## Calculated maximum gap near the Fermi level and outward shift of the neighbours for point defects in crystals that contain strontium

Listed below are 7 point defects in crystals that contain strontium together with their maximum gap near the Fermi level and outward shift of the neighbours, each obtained from a PBE calculation in VASP.

```
crystal      crystal structure                                                                  defect  max. gap near the Fermi level (eV)  mean outward shift of neighbours (Å)
Sr2CaO3                  P-3m1  Ca vacancy, −2.4% biaxial strain in the (0001) plane, cell of 23 atoms                                 3.5                                 0.192
Sr2Li2Mg2O5              P-3m1                                            Sr vacancy, cell of 32 atoms                                 3.7                                 0.158
Sr2TiO4                   Fmmm     Sr vacancy, −2% biaxial strain in the (110) plane, cell of 34 atoms                                 2.1                                 0.124
BaSrHfTiO6               F-43m                                            Ba vacancy, cell of 39 atoms                                 2.6                                 0.054
Sr2FeH6                  Fm-3m                                             H vacancy, cell of 35 atoms                                 0.7                                 0.035
Sr4Se3S                  Pm-3m                                      S-on-Se antisite, cell of 32 atoms                                 2.3                                −0.048
SrMg2FeH8                P-3m1                                     Fe-on-Mg antisite, cell of 36 atoms                                 0.9                                −0.182
```

- The maximum gap near the Fermi level ranges from 0.7 eV for the H vacancy in Sr2FeH6 up to 3.7 eV for the Sr vacancy in Sr2Li2Mg2O5.
- Taken as a whole, the table suggests that a larger outward shift of the neighbours usually accompanies a larger maximum gap near the Fermi level.
- The Sr vacancy in Sr2Li2Mg2O5 and the Ca vacancy in Sr2CaO3 illustrate an exception: the maximum gap near the Fermi level of the Sr vacancy in Sr2Li2Mg2O5 (3.7 eV) is larger than that of the Ca vacancy in Sr2CaO3 (3.5 eV), but the outward shift of the neighbours of the Sr vacancy in Sr2Li2Mg2O5 (0.158 Å) is smaller than that of the Ca vacancy in Sr2CaO3 (0.192 Å).
- If the table is divided according to whether the crystals contain oxygen, the 4 that do have a mean maximum gap near the Fermi level of 3.0 eV and the rest 1.3 eV.